Using SIESTA 5.4.2 at the vdW-DF-C09 level, we have calculated the band gap and electron affinity of 11 films that contain nitrogen. The results are collected in the table below. Structural relaxation was carried out beforehand at the PBEsol level.

```
crystal,crystal structure,film,band gap (eV),electron affinity (eV)
KCSN(010),Pbcm,16.4 Å,4.09,1.7
ScAlN2(11-20),P3m1,10.0 Å,2.31,1.9
GaInSbN(11-20),R3m,3.9 Å,1.56,3.4
AlGa5N6(10-10),P31m,4.8 Å,1.43,4.2
Si3N4(0001),P6_3/m,4.4 Å,1.19,4.7
MgGeN2(11-20),P3m1,6.4 Å,1.11,3.8
Ga2PN(11-20),P3m1,5.3 Å,1.06,4.3
NaSnN(11-20),P6_3mc,5.0 Å,0.82,1.9
Sc3In2N5(110),I4/mmm,6.8 Å,0.77,3.3
AlB3PN3(010),Cm,4.2 Å,0.62,4.7
Ba3GaN3(0001),P6_3/m,8.5 Å,0.59,1.8
```

No clear relationship between the band gap and the electron affinity emerges from this table.